Band gaps for a set of crystals of three elements

The table below lists the band gaps of 8 crystals of three elements, calculated with r2SCAN in GPAW. I should mention that the geometries were relaxed with PBEsol before these calculations were done. The mean atomic mass in the table is not a result of the calculations. It follows directly from the formula.

```
crystal   structure  band gap (eV)  mean atomic mass (u)
KTlBr2        P-3m1           3.63                   101
Ga3Sb2As      P-4m2           0.47                    88
ZrNiGe2      Pmn2_1           0.00                    74
TaNb2C3        Immm           0.00                    67
CuInS2        I-42d           0.37                    61
YGaN2          R-3m           1.97                    47
YScN2        P4/mmm           0.40                    40
GaAlP2         P3m1           1.85                    40
```

Knowing the mean atomic mass of one of these crystals doesn't tell you much about its band gap.